For 19 films that contain platinum the calculated surface energy, density of states near the Fermi level and work function are given below. The calculations used r2SCAN and were run in VASP.

```
crystal          crystal structure    film  surface energy (J/m²)  DOS within 0.2 eV of the Fermi level (states/eV per atom)  work function (eV)
PtRu(100)                   Pmn2_1   8.2 Å                    2.6                                                      1.365                4.96
Ta8Pt(100)                  I4/mmm   9.6 Å                    3.3                                                      1.042                3.88
HgPt3(111)              Cu3Au type  11.5 Å                    1.1                                                      0.956                5.22
PaPt3(0001)               P6_3/mmc   7.5 Å                    1.4                                                      0.923                4.19
Pt2Mo(001)                    Immm  12.4 Å                    2.5                                                      0.828                5.51
Sc4GaPt3(11-20)               R-3m   4.6 Å                    1.2                                                      0.733                3.61
LaPt2Si2(110)               P4/nmm   6.4 Å                    1.3                                                      0.580                3.90
CaGaPt(010)                   Pnma   8.8 Å                    1.1                                                      0.536                3.56
ScInPdPt(110)                F-43m   6.9 Å                    1.2                                                      0.519                4.20
PtIrSiGe(100)               Pmn2_1   7.2 Å                    1.8                                                      0.472                4.91
Al3NiPtRh(110)                P4mm   6.2 Å                    1.6                                                      0.451                4.89
AgPtBi2(10-10)               P-3m1  11.5 Å                    0.6                                                      0.406                4.14
Sc2Pt3Si2(010)                Pbam  13.0 Å                    1.9                                                      0.382                3.65
SrPt2Si(11-20)              P6_222   4.1 Å                    1.2                                                      0.337                3.05
PdPtSiGe(010)               Pmc2_1  18.3 Å                    1.6                                                      0.327                4.22
ZnCdPt2(110)                P4/mmm   8.2 Å                    1.5                                                      0.323                4.56
PtGe(001)                     Pnma  12.1 Å                    1.2                                                      0.309                4.70
AlPt(001)                    P2_13   9.7 Å                    1.5                                                      0.275                4.55
PtSi(100)                     Pnma  11.2 Å                    1.6                                                      0.238                5.04
```

Of all entries, PtRu(100) shows the highest density of states near the Fermi level (1.365 states/eV per atom) and PtSi(100) the lowest (0.238 states/eV per atom). Surface energy and density of states near the Fermi level do not appear to be connected in any clear way here. Among the 6 crystals that contain silicon, the mean density of states near the Fermi level is 0.389 states/eV per atom, compared with 0.667 states/eV per atom for the remaining ones.